We calculated the volume per atom and density of 9 crystals of two elements with PBEsol, using the unnamed plane-wave code. The results are collected in the table. Unlike the other columns, the mean atomic mass is taken from the formula, not from the calculations.

| crystal | mean atomic mass (u) | volume per atom (Å³) | density (g/cm³) |
|---|---|---|---|
| MgO2 (I4/mmm) | 18.77 | 9.4 | 3.33 |
| VSi2 (Cmcm) | 35.70 | 12.7 | 4.66 |
| Cu3O2 (I4/mmm) | 44.53 | 11.4 | 6.46 |
| Ge2Sn (Fddd) | 87.99 | 21.1 | 6.91 |
| In3Co (P4_2/mnm) | 100.85 | 20.1 | 8.35 |
| TaSi2 (P3_212) | 79.04 | 14.3 | 9.18 |
| PdTe (NiAs type) | 117.01 | 21.0 | 9.24 |
| Ru5Si3 (Pbam) | 73.70 | 12.8 | 9.60 |
| Ru3W (P6_3/mmc) | 121.76 | 13.9 | 14.57 |

Of the crystals in the table, Ru3W has the highest density (14.57 g/cm³) and MgO2 the lowest (3.33 g/cm³). On the whole, a higher mean atomic mass goes together with a higher density in this table. One exception is In3Co. Its mean atomic mass is higher than that of Ru5Si3 (100.85 u against 73.70 u), and still its density, at 8.35 g/cm³, is lower than that of Ru5Si3, at 9.60 g/cm³. Why is In3Co less dense than Ru5Si3 when its atoms are heavier? Density is the mean atomic mass divided by the volume per atom, and the volume per atom of In3Co is 20.1 Å³, compared with 12.8 Å³ for Ru5Si3. The larger volume more than makes up for the greater mass.